**Calculated maximum atomic spin moment and maximum gap near the Fermi level of point defects in crystals that contain zinc**

Calculated values of maximum atomic spin moment and maximum gap near the Fermi level are given for 7 point defects in crystals that contain zinc. All calculations were carried out in CP2K at the PBEsol level. These calculations were performed on structures that had already been relaxed at the r2SCAN level.

\begin{tabular}{lrrrr}
\hline
crystal & crystal structure & defect & max. spin moment of an atom (μB) & max. gap near the Fermi level (eV) \\
\hline
InGaZnO4 & R3m & Nb-doped, cell of 28 atoms & 0.000 & 1.19 \\
MgZnMo2O8 & P2 & Ta-doped, cell of 24 atoms & 0.139 & 2.44 \\
Y2ZnNiO6 & R-3 & Al-doped, cell of 40 atoms & 0.262 & 0.77 \\
Mg4ZnO5 & R-3m & Ag-doped, cell of 40 atoms & 0.371 & 1.83 \\
ZnMoO4 & – & B-doped, sheet, cell of 36 atoms & 0.634 & 2.53 \\
ZnS & R3m & 5\% Sb & 0.679 & 1.25 \\
ZnTe & wurtzite & Fe-doped, cell of 36 atoms & 3.440 & 0.50 \\
\hline
\end{tabular}

Of all entries, B-doped ZnMoO4 has the largest maximum gap near the Fermi level, at 2.53 eV, and Fe-doped ZnTe the smallest, at 0.50 eV. No clear relation between the maximum gap near the Fermi level and the maximum atomic spin moment is seen in this table.